The table below lists the longitudinal speed of sound, Poisson's ratio and estimated Vickers hardness of 20 crystals that contain arsenic, all calculated with PBE in the unnamed plane-wave code.

```
crystal        structure  longitudinal speed of sound (km/s)  Poisson's ratio  estimated Vickers hardness (GPa)
AlGaAsN             Pmm2                                 6.0           0.2843                                 8
Ga3AsP2             P3m1                                 5.5           0.2268                                 7
Al5GaAs3P3          P31m                                 6.3           0.2577                                 6
GaAlAs2              R3m                                 5.2           0.2403                                 6
GaInAsN       I2_12_12_1                                 4.8           0.2919                                 6
AlGa3SbAs2P           Cm                                 4.9           0.2371                                 6
Al4In2As5P            Cm                                 5.2           0.2616                                 5
AlGa2InAs4            Cm                                 4.7           0.2476                                 5
Al2SbAs            P-4m2                                 5.1           0.2535                                 5
Al2SbAs              R3m                                 5.1           0.2528                                 5
Ga2SbAs           Pmc2_1                                 4.3           0.2391                                 5
AlGa2InSbAs3          Cm                                 4.4           0.2451                                 5
Al2SbAs             P3m1                                 5.0           0.2582                                 5
AlInAs2            P-4m2                                 4.7           0.2671                                 5
Al2Ga2Sb3As           Pm                                 4.4           0.2456                                 5
In3AsN2            I-4m2                                 4.4           0.3550                                 4
AlIn5SbAs3P2          P1                                 4.2           0.2780                                 4
In4SbAsP2            R3m                                 4.0           0.2880                                 4
GaIn3Sb2As2         Fmm2                                 3.8           0.2706                                 4
In3Sb2As           I-4m2                                 3.5           0.2809                                 3
```

The highest longitudinal speed of sound in the table belongs to Al5GaAs3P3, at 6.3 km/s, while In3Sb2As has the lowest, at 3.5 km/s. The estimated Vickers hardness and the longitudinal speed of sound broadly rise together: a higher estimated Vickers hardness usually comes with a higher longitudinal speed of sound. A counterexample is GaInAsN, whose estimated Vickers hardness (6 GPa) is higher than that of Al4In2As5P (5 GPa) but whose longitudinal speed of sound (4.8 km/s) is lower than the value for Al4In2As5P (5.2 km/s).